Listed below are minimum direct gap, electron affinity and ionisation energy for 11 films that contain indium. None of the values is measured, since all come from PBEsol calculations in GPAW 26.7.0. The geometries used here come from an earlier relaxation with PBE.

| crystal | crystal structure | film | minimum direct gap (eV) | electron affinity (eV) | ionisation energy (eV) |
|---|---|---|---|---|---|
| CsInI2(10-10) | P-3m1 | 17.9 Å | 2.487 | 2.8 | 5.210 |
| SrIn2SbP(11-20) | P6_3mc | 4.4 Å | 0.525 | 3.3 | 3.773 |
| Sc3Al2InN6(11-20) | – | 9 Å, In at the surface | 0.594 | 3.3 | 3.819 |
| GaInAsP(11-20) | P3m1 | 8.3 Å | 1.416 | 3.8 | 5.249 |
| GaIn2As3(100) | Imm2 | 8.5 Å | 0.927 | 4.0 | 4.882 |
| AlInSbAs(11-20) | R3m | 8.8 Å | 0.896 | 4.1 | 4.985 |
| GaIn4As5(100) | Imm2 | 6.5 Å | 0.697 | 4.4 | 4.914 |
| GaInAs2(11-20) | P3m1 | 6.3 Å | 1.238 | 4.4 | 5.273 |
| InAs(110) | zinc blende | 19.6 Å | 0.233 | 4.6 | 4.852 |
| AlInP2(11-20) | R3m | 6.1 Å | 0.614 | 4.9 | 5.474 |
| InGaZnO4(11-20) | R3m | 8.4 Å | 1.346 | 5.0 | 6.204 |

The data show a tendency for the minimum direct gap and the ionisation energy to move together. A crystal with a larger minimum direct gap mostly has a higher ionisation energy. One exception concerns CsInI2(10-10) and AlInP2(11-20). Of the two, CsInI2(10-10) has the larger minimum direct gap, at 2.487 eV compared with 0.614 eV. Its ionisation energy of 5.210 eV is nevertheless lower than the 5.474 eV found for AlInP2(11-20). At 2.487 eV, the minimum direct gap of CsInI2(10-10) is the largest in the set. At 0.233 eV, that of InAs(110) is the smallest.